Calculated net spin moment per atom and density of states near the Fermi level of films with (001) faces

The table lists net spin moment per atom and density of states near the Fermi level for 13 films with (001) faces. All values were calculated with PBE in Quantum ESPRESSO 7.5.

```
crystal        crystal structure                     film  net moment per atom (μB)  DOS within 0.2 eV of the Fermi level (states/eV per atom)
Mn3Ni2O5(001)                  –  11 Å, Ni at the surface                     1.614                                                        0.7
Nb2MnSi6(001)               C222                   13.1 Å                     0.082                                                        0.5
FeWMo(001)                     –   13 Å, W at the surface                     0.685                                                        0.9
Mn3AsP2(001)                   –   9 Å, As at the surface                     0.951                                                        0.7
FeMo2As3(001)                  –  10 Å, Fe at the surface                     0.415                                                        0.8
FeGe(001)                  P2_13                    4.7 Å                     1.073                                                        0.8
CoCu2(001)                I4/mmm                   22.5 Å                     0.556                                                        0.9
Mn3Cu2O5(001)                  –  11 Å, Cu at the surface                     1.325                                                        0.4
TaVWSi6(001)                   –   13 Å, V at the surface                     0.107                                                        0.6
Fe2Ni3(001)                 Immm                   12.7 Å                     1.508                                                        1.0
Mn2Ru3(001)                 Immm                   19.9 Å                     0.637                                                        1.2
Cr3Te4(001)                 C2/m                   18.4 Å                     1.430                                                        0.4
Fe2SiGe(001)                P2_1                    4.6 Å                     0.975                                                        0.7
```

In this table the net spin moment per atom and the density of states near the Fermi level show no clear relation.